Calculations with r2SCAN in VASP give the maximum gap near the Fermi level and maximum atomic spin moment of the 7 iodine-doped crystals listed in the table below.

```
crystal     crystal structure                     defect  max. gap near the Fermi level (eV)  max. spin moment of an atom (μB)
Tl3AsSe3                  R3m  I-doped, cell of 28 atoms                                0.61                             0.180
TaCu3S4                 P-43m  I-doped, cell of 32 atoms                                1.66                             0.427
AlGaTeS2                 Imm2  I-doped, cell of 30 atoms                                1.66                             0.160
Rb2MnCl6                Fm-3m  I-doped, cell of 36 atoms                                0.72                             3.175
MgSe2                    Pa-3  I-doped, cell of 24 atoms                                0.81                             0.397
CuBSe2                  I-42d  I-doped, cell of 32 atoms                                0.73                             0.215
ZnAg2SiTe4                I-4  I-doped, cell of 40 atoms                                0.41                             0.212
```

The largest maximum atomic spin moment in the table belongs to I-doped Rb2MnCl6 (3.175 μB), the smallest to I-doped AlGaTeS2 (0.160 μB). The maximum gap near the Fermi level and the maximum atomic spin moment do not appear to be related in any clear way for these crystals. I-doped Rb2MnCl6 and I-doped CuBSe2 have nearly the same maximum gap near the Fermi level, 0.72 eV and 0.73 eV, but clearly different maximum atomic spin moment: 3.175 μB for I-doped Rb2MnCl6 and 0.215 μB for I-doped CuBSe2.